A comparison of minimum direct gaps across crystals of four elements

Calculations with AM05, performed in Quantum ESPRESSO, provide the minimum direct gaps of the 11 crystals of four elements gathered in the following table. Before these calculations, the crystal structures had been relaxed with PBEsol. Note that the mean atomic mass is determined by the composition, not by the calculations.

```
crystal              mean atomic mass (u)  minimum direct gap (eV)
KNaNb2O6 (Pmm2)                     34.39                    2.098
Mg2Cd4Te3Se3 (P3m1)                 93.16                    0.575
Ba5In4Te4S7 (Imm2)                  94.04                    1.253
Li2BiSbO6 (R3)                      44.06                    1.900
Ge4SnTe4Se (Cm)                     99.86                    0.296
Cs2GaAgCl6 (Fm-3m)                  65.61                    0.679
ScAl2GaN4 (R3m)                     28.08                    2.208
Sr2TaGaO6 (I4/m)                    52.19                    4.130
YScInN3 (Cm)                        48.45                    0.963
Sc2ZrPbO6 (I-42m)                   48.43                    2.725
InAgAsCl (R3m)                      83.27                    0.230
```

The largest minimum direct gap in the table belongs to Sr2TaGaO6 (4.130 eV), and the smallest to InAgAsCl (0.230 eV). In most cases, a crystal with a higher mean atomic mass than another has a smaller minimum direct gap. Among the departures from this tendency is Sr2TaGaO6. Its mean atomic mass of 52.19 u exceeds the 34.39 u of KNaNb2O6, whereas its minimum direct gap (4.130 eV) is larger than the 2.098 eV found for KNaNb2O6. The mean minimum direct gap is 2.713 eV among the 4 crystals that contain oxygen and 0.886 eV among the remaining ones. A similar mean atomic mass does not guarantee a similar minimum direct gap. For YScInN3 and Sc2ZrPbO6, the mean atomic masses are 48.45 u and 48.43 u, while the minimum direct gaps are 0.963 eV and 2.725 eV.